In this example we consider 9 films with (110) faces. For each of them the band gap, ionisation energy and electron affinity were calculated at the PBE+D3(BJ) level using Quantum ESPRESSO, and the results are collected in the following table. It should be mentioned that the crystal structures were taken from an earlier relaxation with r2SCAN.

```
crystal         crystal structure                     film  band gap (eV)  ionisation energy (eV)  electron affinity (eV)
ZnF2(110)                  rutile                    6.8 Å           3.44                   8.364                     4.9
LiF(110)                rock salt                    7.2 Å           6.00                   7.105                     1.1
CdHgS2(110)                Pmn2_1                   14.6 Å           0.89                   5.698                     4.8
AlN(110)              zinc blende                    6.2 Å           2.52                   5.677                     3.2
NaNO2(110)                   Imm2                   14.8 Å           2.35                   5.668                     3.3
Al7As5P2(110)                   –   14 Å, P at the surface           0.85                   5.346                     4.5
AlAs(110)                       –  14 Å, As at the surface           0.88                   5.293                     4.4
GaAs(110)             zinc blende                   18.4 Å           0.85                   4.871                     4.0
Al7Sb2As5(110)                  –  14 Å, Sb at the surface           0.38                   4.728                     4.4
```

- Broadly speaking, the band gap increases with the ionisation energy in this set, so that a higher ionisation energy generally means a larger band gap.
- The trend does not hold for ZnF2(110) and LiF(110). Although the ionisation energy of ZnF2(110) is higher (8.364 eV compared with 7.105 eV), its band gap of 3.44 eV is smaller than the 6.00 eV of LiF(110).
- Of the crystals in the table, 4 contain arsenic. Their mean band gap is 0.74 eV, whereas the remaining crystals have a mean of 3.04 eV.
- Of the crystals in the table, LiF(110) has the largest band gap, 6.00 eV, and Al7Sb2As5(110) has the smallest, 0.38 eV.